Listed below are the maximum atomic spin moment and gap between filled and empty levels of 8 point defects in crystals that contain oxygen. The values were calculated with CP2K 2026.2 at the revPBE+D3(BJ) level. The crystal structures had been relaxed beforehand with PBE.

| crystal | crystal structure | defect | max. spin moment of an atom (μB) | gap between filled and empty levels (eV) |
|---|---|---|---|---|
| Mg5ZnO6 | P2/m | Cu-doped, cell of 48 atoms | 0.76 | 1.97 |
| MgZn2O3 | Cmc2_1 | N-doped, cell of 24 atoms | 0.56 | 0.00 |
| SiO2 | C2/c | Al-doped, cell of 24 atoms | 0.24 | 0.00 |
| Si2N2O | Cmc2_1 | Si vacancy, cell of 29 atoms | 0.95 | 0.43 |
| SiGeO4 | Pnc2 | Ga-doped, cell of 24 atoms | 0.16 | 0.00 |
| MgO | rock salt | H interstitial, cell of 33 atoms | 0.68 | 1.05 |
| Mg4ZnO5 | R-3m | Cu-doped, cell of 40 atoms | 0.67 | 1.38 |
| MgZn3Cd2O6 | C2 | Zn vacancy (site 1 of 2), cell of 35 atoms | 0.32 | 0.00 |

Crystals with a larger maximum atomic spin moment tend to show a larger gap between filled and empty levels as well. This tendency is not followed by the Si vacancy in Si2N2O and Cu-doped Mg4ZnO5. Although the maximum atomic spin moment of the Si vacancy in Si2N2O is larger (0.95 μB against 0.67 μB), its gap between filled and empty levels of 0.43 eV is smaller than the 1.38 eV of Cu-doped Mg4ZnO5. Averaged over the 3 crystals that contain silicon, the gap between filled and empty levels amounts to 0.14 eV. The average over the rest of the table is 0.88 eV.